The mean nearest-neighbour distance, minimum direct gap and ionisation energy of 12 films that contain selenium are listed in the table below. All values were calculated at the PBEsol level with VASP 6.6.1.

| crystal | crystal structure | film | mean nearest-neighbour distance (Å) | minimum direct gap (eV) | ionisation energy (eV) |
|---|---|---|---|---|---|
| Zn4CdSe4S(100) | Imm2 | 8.0 Å | 2.37 | 1.85 | 5.8 |
| Mg6Te5Se(10-10) | P-3m1 | 3.6 Å | 2.66 | 0.41 | 4.5 |
| GeSnSb2Te3Se2(010) | Cm | 5.9 Å | 2.69 | 0.81 | 4.5 |
| Mg4TeSe3(010) | Cm | 6.5 Å | 2.55 | 2.65 | 5.9 |
| PdPtSe4(010) | P2_1/c | 5.9 Å | 2.37 | 1.03 | 5.2 |
| CdSe(110) | zinc blende | 4.3 Å | 2.56 | 1.89 | 5.7 |
| Cd2TeSe(100) | P4/nmm | 8.3 Å | 2.63 | 0.86 | 4.7 |
| La2SeO2(11-20) | P-3m1 | 8.1 Å | 2.43 | 2.33 | 4.2 |
| Sc2Sb2Te5Se(010) | Cm | 8.0 Å | 2.75 | 0.32 | 4.9 |
| Hg2TeSe(11-20) | R3m | 4.5 Å | 2.63 | 1.20 | 5.2 |
| InSe(001) | Pnnm | 4.1 Å | 2.65 | 1.29 | 5.4 |
| Cd3Te2Se(10-10) | – | 12 Å, Se at the surface | 2.69 | 1.14 | 5.5 |

Of all entries, Mg4TeSe3(010) shows the largest minimum direct gap (2.65 eV) and Sc2Sb2Te5Se(010) the smallest (0.32 eV). In most cases, the mean nearest-neighbour distance is smaller where the minimum direct gap is larger. Contrary to this tendency, CdSe(110) has a larger minimum direct gap than PdPtSe4(010) (1.89 eV against 1.03 eV), while its mean nearest-neighbour distance is larger (2.56 Å against 2.37 Å).